**Calculated bulk modulus and maximum zone-centre phonon frequency without LO shift of crystals of three elements**

I ran PET-OMat-S calculations in UPET for 8 crystals of three elements, and the table gives the resulting bulk modulus and maximum zone-centre phonon frequency without LO shift.

| crystal | bulk modulus (GPa) | max. phonon at Γ, no LO shift (cm⁻¹) |
|---|---|---|
| Fe3CoPd3 (Cm) | 139.4 | 242.46 |
| PrFeS3 (cubic perovskite) | 84.7 | 343.65 |
| Hf2GaSi (Pmn2_1) | 134.8 | 357.89 |
| Ir2SiGe (Pmn2_1) | 190.4 | 382.69 |
| MnFeP2 (Pmn2_1) | 177.4 | 429.97 |
| Cu2NCl (C2) | 80.9 | 532.28 |
| MnPtO3 (R3c) | 163.5 | 551.80 |
| SmAgO3 (cubic perovskite) | 151.9 | 716.07 |

The bulk modulus does not follow the maximum zone-centre phonon frequency without LO shift in any recognisable pattern here. At the upper end of the maximum zone-centre phonon frequency without LO shift values is SmAgO3 with 716.07 cm⁻¹. At the lower end is Fe3CoPd3 with 242.46 cm⁻¹. For the 3 crystals that contain iron, the maximum zone-centre phonon frequency without LO shift averages 338.69 cm⁻¹. The remaining crystals average 508.15 cm⁻¹.